**Calculated net spin moment per atom and work function across films with (11-20) faces**

Here we have 8 films with (11-20) faces. Their net spin moment per atom and work function were computed with PBE, using VASP.

```
crystal         crystal structure                    film  net moment per atom (μB)  work function (eV)
EuGe2(11-20)               P6/mmm                   6.6 Å                     2.326                3.79
CdNiSe2(11-20)                R3m                   6.1 Å                     0.150                5.01
VMnN2(11-20)                 R-3m                   7.2 Å                     0.775                4.12
CoCu(11-20)               WC type                   5.0 Å                     0.877                4.41
Ni(11-20)                       –  8 Å, Ni at the surface                     0.680                4.43
CoRh(11-20)                  R-3m                   6.6 Å                     1.327                4.45
FeCo(11-20)               WC type                   7.5 Å                     2.295                4.09
NiPd(11-20)                  R-3m                   5.4 Å                     0.571                4.70
```

As a rule, crystals with a larger net spin moment per atom here have a smaller work function, though not every pair follows it. The tendency does not hold for CoRh(11-20) and VMnN2(11-20). The net spin moment per atom is 1.327 μB for CoRh(11-20) and 0.775 μB for VMnN2(11-20), while the work function is 4.45 eV and 4.12 eV respectively, so the work function of CoRh(11-20) is larger. Among the crystals that contain nickel, 3 in number, the mean work function is 4.71 eV. For the other crystals it is 4.17 eV. For the work function, the extremes are CdNiSe2(11-20) (5.01 eV) and EuGe2(11-20) (3.79 eV).